Listed below are 7 crystals that contain zinc with their density, volume per atom and band gap. These are calculated values, obtained with r2SCAN+rVV10 in VASP 6.6.1. The mean atomic mass is simply derived from the formula and is not a calculated result.

```
crystal,structure,density (g/cm³),volume per atom (Å³),band gap (eV),mean atomic mass (u)
ZnGeN2,R3m,6.0,11.6,0.0,41.5
ZnCu3,Cu3Au type,9.0,11.8,0.0,64.0
ZnSnN2,R3m,6.5,13.5,0.0,53.0
LiZnN,half-Heusler,5.0,9.6,1.1,28.8
ZnSiN2,R3m,4.8,10.4,1.1,30.4
Zn2TeSe,P-4m2,5.5,25.3,1.5,84.3
Zn2SeS,P-4m2,4.8,20.9,2.2,60.4
```

The volume per atom ranges from 9.6 Å³ for LiZnN to 25.3 Å³ for Zn2TeSe. There is a general tendency for the mean atomic mass to be higher where the volume per atom is larger. An exception can be seen in ZnSnN2, whose volume per atom (13.5 Å³) is larger than that of ZnCu3 (11.8 Å³), while its mean atomic mass (53.0 u) is lower than that of ZnCu3 (64.0 u). The mean volume per atom is 11.3 Å³ for the 4 crystals that contain nitrogen, against 19.3 Å³ for the rest.